Using Quantum ESPRESSO, we computed the band gaps of 14 crystals that contain sulfur at the PBEsol+U level. The results are listed in the table. All calculations were performed on structures that had previously been relaxed with PBEsol. The mean atomic mass is included for reference and is fixed by the formula, independent of the calculations.

```
crystal           band gap (eV)  mean atomic mass (u)
ZnPbSeS (P3m1)            0.634                    96
Li2HgSiTe3S (Cm)          0.673                    82
Cd2SeS (P3m1)             0.632                    84
ZnS (wurtzite)            2.266                    49
CdZnS2 (P3m1)             1.372                    60
Ag2HgSiTe3S (Cm)          0.305                   107
Hg5SeS4 (R3m)             0.000                   121
MgZnSeS (P3m1)            1.660                    50
Cd4TeS3 (P3m1)            0.000                    84
Zn4Te3S (P-43m)           1.119                    85
CuCSN (R3m)               2.466                    30
Zn4TeS3 (P3m1)            0.285                    61
ZnS (R3m)                 2.225                    49
Zn5SeS4 (R3m)             1.689                    53
```

The mean atomic mass of CdZnS2 (60 u) is close to that of Zn4TeS3 (61 u), while the band gap of CdZnS2 (1.372 eV) departs clearly from that of Zn4TeS3 (0.285 eV). In general, the band gap decreases as the mean atomic mass increases, so that a higher mean atomic mass mostly goes with a smaller band gap.

Comparing Zn4Te3S and Zn4TeS3 shows a deviation from this behaviour, since Zn4Te3S combines a higher mean atomic mass (85 u against 61 u) with a band gap that is larger (1.119 eV against 0.285 eV). A mean band gap of 0.326 eV is found for the 3 crystals that contain mercury, and one of 1.304 eV for all others.